# Elastic constant C13, minimum optical phonon frequency and elastic constant C11 for crystals that contain nitrogen

For 11 crystals that contain nitrogen, the elastic constant C13, minimum optical phonon frequency and elastic constant C11 were calculated in SevenNet at the SevenNet-l3i5 level and are listed in the table.

| crystal | structure | C13 (GPa) | min. optical phonon at Γ (cm⁻¹) | C11 (GPa) |
|---|---|---|---|---|
| Ta3W3C2N | P3 | 207.89 | 85 | 330 |
| V2N | I4_1/amd | 187.23 | 181 | 542 |
| Zr2RuN3 | P-3m1 | 184.90 | -153 | 315 |
| Zr2HfTi2N5 | R-3m | 175.40 | 79 | 391 |
| MgSiN2 | I-42d | 149.70 | 291 | 293 |
| ZrGeN2 | R-3m | 142.75 | -156 | 320 |
| Al2GaAsN4 | P-42m | 121.78 | 115 | 199 |
| Y3GaInN5 | R3m | 108.19 | 70 | 288 |
| Sc5AlN6 | P31m | 97.07 | 170 | 198 |
| GaIn2SbN2 | P3m1 | 19.47 | 19 | 112 |
| Cs2Zn3N2O | P6/mmm | -1.63 | -131 | 51 |

The elastic constant C11 is highest for V2N and lowest for Cs2Zn3N2O, with values of 542 GPa and 51 GPa. Sorting by elastic constant C13 roughly sorts by elastic constant C11 too: a higher elastic constant C13 mostly goes with a higher elastic constant C11.

Ta3W3C2N goes against this tendency. Its elastic constant C13 is higher than that of V2N (207.89 GPa against 187.23 GPa), yet its elastic constant C11 is lower (330 GPa against 542 GPa). V2N and Zr2RuN3 are almost equal in elastic constant C13, 187.23 GPa and 184.90 GPa, while the elastic constant C11 is 542 GPa for V2N and 315 GPa for Zr2RuN3.

In this table, a negative phonon frequency marks an imaginary mode, so the structure as given is not stable.